For 9 films with (100) faces, we calculated the net spin moment per atom and density of states near the Fermi level with PBE, running CP2K 2026.2. Here is what came out.

```
crystal           crystal structure                     film  net moment per atom (μB)  DOS within 0.2 eV of the Fermi level (states/eV per atom)
PdPt3Ru(100)                      –   8 Å, Ru at the surface                       0.0                                                      1.798
MnP(100)                       Pnma                    5.2 Å                       1.3                                                      0.620
Mn4Al2PbSb(100)                   –  10 Å, Pb at the surface                       1.5                                                      0.751
Ru3W3Se2O10(100)                  –  10 Å, Se at the surface                       0.0                                                      0.734
Fe2As(100)                   P4/nmm                    3.7 Å                       1.7                                                      0.785
V2SO3(100)                        –    9 Å, S at the surface                       0.3                                                      0.356
TiNbO4(100)                   I-4m2                    5.9 Å                       0.0                                                      0.331
AlCo(100)                      Pmmn                    5.4 Å                       0.5                                                      0.560
NiPdPt3(100)                      –   8 Å, Ni at the surface                       0.0                                                      1.940
```

For the 3 crystals that contain oxygen, the net spin moment per atom comes to 0.1 μB on average, against 0.8 μB for the remaining ones. Knowing the density of states near the Fermi level of a crystal in this table tells us little about its net spin moment per atom.